Calculated minimum direct gaps for crystals that contain rubidium

Below are 17 crystals that contain rubidium. Their minimum direct gaps come from r2SCAN calculations carried out in Quantum ESPRESSO 7.5. The structures used here had first been relaxed with PBE. The mean atomic mass was obtained from the chemical formula rather than from the calculations.

```
crystal	mean atomic mass (u)	minimum direct gap (eV)
CsRbCl8 (Pc)	50.20	2.7
Cs5RbBr6 (P2/m)	102.45	4.8
Rb2BrCl (P4/mmm)	71.57	4.8
Rb2S (antifluorite)	67.67	2.6
RbKCl2 (P4/mmm)	48.87	5.6
RbAgO (I4/mmm)	69.78	1.7
Rb3K3Ag2O2 (P-4m2)	62.14	0.4
CsRbClF (P4mm)	68.21	5.4
Rb3BrCl2 (P-3m1)	67.87	5.2
RbBr (rock salt)	82.69	4.7
Cs5RbCl6 (P2/m)	80.23	5.6
RbCl (CsCl type)	60.46	5.5
Rb3K3Au2O2 (P-4m2)	79.96	0.4
RbAu3S2 (C2/m)	123.42	1.7
Cs2Rb2PCl (R-3m)	83.86	0.4
Rb3TiF7 (P4/mbm)	39.75	3.7
RbKIBr (P4/mmm)	82.84	4.5
```

Knowing the mean atomic mass of a crystal in this table says little about its minimum direct gap. Of the crystals listed, 3 contain oxygen. Their mean minimum direct gap is 0.8 eV, compared with 4.1 eV for the others. Calculations of this kind do not show whether all of these crystals can be made. Some of them exist only on paper.